# Shear modulus and minimum direct gap of crystals that contain boron

All entries are calculated values: the shear modulus and minimum direct gap of 8 crystals that contain boron, computed with r2SCAN+rVV10 using the unnamed plane-wave code.

```
crystal	structure	shear modulus (GPa)	minimum direct gap (eV)
BN	rock salt	332	6.5
GaBO3	R-3c	120	5.1
InBO3	R-3c	78	4.1
BAs	zinc blende	138	3.4
BP	P-6m2	47	1.0
BP	R3m	47	1.0
BN	R3m	102	5.3
BN	P-6m2	101	5.1
```

Among the entries, 3 crystals contain nitrogen. Their mean shear modulus is 178 GPa, against 86 GPa for the rest of the table. A higher shear modulus is, for most entries, accompanied by a larger minimum direct gap. One exception concerns BAs and BN (P-6m2). The shear modulus is higher for BAs (138 GPa) than for BN (P-6m2) (101 GPa), whereas the minimum direct gap is smaller for BAs (3.4 eV) than for BN (P-6m2) (5.1 eV).